### Computed effective hole mass, band gap and effective electron mass for a set of crystals of space group I-4m2 that contain oxygen

We calculated the effective hole mass, band gap and effective electron mass of 13 crystals of space group I-4m2 that contain oxygen with PBE as implemented in Quantum ESPRESSO 7.5, and the values are collected in the table.

\begin{tabular}{lrrr}
\hline
crystal & hole mass (mₑ) & band gap (eV) & electron mass (mₑ) \\
\hline
La3Ge2N3O4 & 1.118 & 0.34 & 0.274 \\
ScVSi2O8 & 2.276 & 1.03 & 2.516 \\
MgZn4O5 & 0.612 & 1.05 & 0.189 \\
VInSi2O8 & 2.235 & 1.06 & 2.151 \\
NbSi2BiO8 & 0.591 & 1.12 & 1.412 \\
VGaSi2O8 & 1.805 & 1.24 & 2.528 \\
ScNbSi2O8 & 2.569 & 2.87 & 2.054 \\
LuYV2O8 & 4.246 & 2.92 & 1.172 \\
NbAlSi2O8 & 1.956 & 3.10 & 1.545 \\
Zr2SiSnO8 & 3.443 & 3.40 & 0.737 \\
Zr2TiSiO8 & 4.287 & 3.54 & 1.613 \\
ZrHfGe2O8 & 2.419 & 4.13 & 0.492 \\
Zr2HfSiO8 & 7.331 & 4.14 & 1.257 \\
\hline
\end{tabular}

The effective hole mass tended to be larger where the band gap was larger, with some exceptions. An exception was NbSi2BiO8, whose band gap of 1.12 eV exceeded the 1.03 eV of ScVSi2O8, while its effective hole mass of 0.591 mₑ was smaller than the 2.276 mₑ of ScVSi2O8. With 7.331 mₑ, Zr2HfSiO8 showed the largest effective hole mass of all entries. At the other end, the effective hole mass of NbSi2BiO8 was 0.591 mₑ.